The table below lists the band gaps of 9 crystals that contain lithium, as calculated with LAK in VASP. The structures used here are those obtained from a previous relaxation with r2SCAN. The mean atomic mass given in the table is not a result of the calculations but follows directly from the formula.

```
crystal     structure  band gap (eV)  mean atomic mass (u)
NaLiTa2Se6       Amm2            1.3                 86.57
LiTa2AgS6        Cmmm            0.0                 66.91
LiBiO2           R-3m            1.8                 61.98
NaLiTa2S6        Amm2            1.8                 58.42
NaLiTa2O6        Amm2            3.3                 48.78
Li2InCu         F-43m            0.0                 48.06
NaLiSe2      P6_3/mmc            1.2                 46.97
Li2NbSbO6        P4/m            2.5                 32.45
Li2Mn3GaO8       R-3m            0.0                 26.89
```

No clear relation between the band gap and the mean atomic mass is evident in this table. In the series NaLiTa2O6 3.3 eV, NaLiTa2S6 1.8 eV, NaLiTa2Se6 1.3 eV, a single element is replaced by the next one down its group, and the band gap falls at each step.